# Films that contain thallium: calculated mean nearest-neighbour distance and work function

In what follows, 17 films that contain thallium are compared by their mean nearest-neighbour distance and work function, all calculated with PBEsol in VASP.

\begin{tabular}{lrrrr}
\hline
crystal & crystal structure & film & mean nearest-neighbour distance (Å) & work function (eV) \\
\hline
RbNaTl2(001) & – & 8 Å, Rb at the surface & 3.3503 & 2.1 \\
NaTl(001) & Fd-3m & 15.0 Å & 3.2637 & 3.0 \\
BaMg2Tl(110) & Heusler & 8.1 Å & 3.2468 & 3.1 \\
Tl2SnPbTe4(100) & – & 7 Å, Tl at the surface & 3.0480 & 4.4 \\
Y3Mg3InTl2(10-10) & – & 13 Å, In at the surface & 2.9798 & 3.4 \\
YMgTl(10-10) & – & 13 Å, Tl at the surface & 2.9793 & 3.4 \\
MgTl2(0001) & – & 7 Å, Tl at the surface & 2.9604 & 3.7 \\
Li2MgTl(110) & Heusler & 4.7 Å & 2.9493 & 3.4 \\
Y3Mg3AlTl2(10-10) & – & 13 Å, Al at the surface & 2.9397 & 3.3 \\
TlMo3Te3(0001) & P6\_3/m & 6.8 Å & 2.7613 & 4.3 \\
TlNi2Se2(101) & I4/mmm & 11.0 Å & 2.4181 & 4.9 \\
TlNi2S2(100) & I4/mmm & 7.4 Å & 2.3587 & 4.6 \\
TlAuP2(11-20) & R3m & 6.1 Å & 2.3458 & 4.7 \\
TlNi2SeS(101) & – & 7 Å, Se at the surface & 2.3415 & 4.4 \\
Cr4AlTl(110) & – & 8 Å, Tl at the surface & 2.3316 & 4.6 \\
TlNi2SO(101) & – & 7 Å, O at the surface & 2.1248 & 4.7 \\
Be5Al3Tl2B5(110) & – & 9 Å, Tl at the surface & 2.1231 & 4.5 \\
\hline
\end{tabular}

At the top of the range in mean nearest-neighbour distance stands RbNaTl2(001) with 3.3503 Å, while Be5Al3Tl2B5(110), with 2.1231 Å, sits at the bottom. Broadly, the work function and the mean nearest-neighbour distance move in opposite directions, with some exceptions. One exception is Tl2SnPbTe4(100): its work function is larger than that of Y3Mg3AlTl2(10-10) (4.4 eV against 3.3 eV), yet its mean nearest-neighbour distance, 3.0480 Å, is larger than that of Y3Mg3AlTl2(10-10), 2.9397 Å.